### Mean nearest-neighbour distance and Fermi velocity across crystals that contain aluminium

The values in this table are mean nearest-neighbour distance and Fermi velocity for 9 crystals that contain aluminium, calculated in VASP 6.6.1 at the PBEsol level.

| crystal | structure | mean nearest-neighbour distance (Å) | mean Fermi velocity (×10⁵ m/s) |
|---|---|---|---|
| AlNiCuAg | F-43m | 2.57 | 8.5 |
| LiAl2Rh | Heusler | 2.59 | 8.2 |
| Li2AlRu | F-43m | 2.57 | 5.8 |
| AlCuIN | R3m | 2.10 | 4.1 |
| MnAl2Ir | P4/mmm | 2.56 | 4.1 |
| TiAl2Cu | Imm2 | 2.63 | 3.4 |
| TaAl2Ni | I-4m2 | 2.67 | 3.3 |
| AlIrMo2 | P4/mmm | 2.74 | 2.8 |
| AlCuO2 | P4mm | 1.92 | 1.7 |

Looking at the mean nearest-neighbour distance, the range runs from 1.92 Å for AlCuO2 up to 2.74 Å for AlIrMo2. In this table there is no clear relation between the mean nearest-neighbour distance and the Fermi velocity. The mean nearest-neighbour distance is almost identical for AlNiCuAg (2.57 Å) and MnAl2Ir (2.56 Å), while the Fermi velocity is quite different: 8.5 ×10⁵ m/s against 4.1 ×10⁵ m/s.